## Calculated electron affinity and band gap of films that contain aluminium

Calculations with PBE+D3(BJ) in VASP were made for 12 films that contain aluminium, and the electron affinity and band gap obtained from them are listed below. Relaxation of the crystal structures had been carried out earlier, with PBE.

```
crystal            crystal structure    film  electron affinity (eV)  band gap (eV)
Al4InAs2P3(010)                   Cm   8.0 Å                    4.15          1.335
Al2Ga2InAs5(010)                  Cm   4.1 Å                    3.64          1.722
Al5As2P3(11-20)                  R3m   5.9 Å                    5.08          0.366
AlN(10-10)                  P6_3/mmc  14.3 Å                    2.86          1.756
AlAgSeS(010)                      Cc   8.3 Å                    3.97          1.765
Al2GaAs3(100)                   Imm2   6.1 Å                    4.90          0.347
LaAlO3(100)                   I4/mcm   5.4 Å                    2.11          3.549
AlGa2As3(11-20)                 P3m1   8.1 Å                    3.99          1.106
AlAs(10-10)                 wurtzite   3.5 Å                    3.24          2.378
AlGa2SbAs2(11-20)               P3m1   8.3 Å                    3.97          0.926
AlBiO3(11-20)                    R3c   5.4 Å                    2.66          2.426
AlGa2P3(010)                    Imm2  11.7 Å                    4.32          1.179
```

Crystals with a larger electron affinity tended to have a smaller band gap. This did not hold for Al4InAs2P3(010) and AlGa2SbAs2(11-20). The electron affinity of Al4InAs2P3(010) was larger (4.15 eV against 3.97 eV), while its band gap was larger (1.335 eV against 0.926 eV).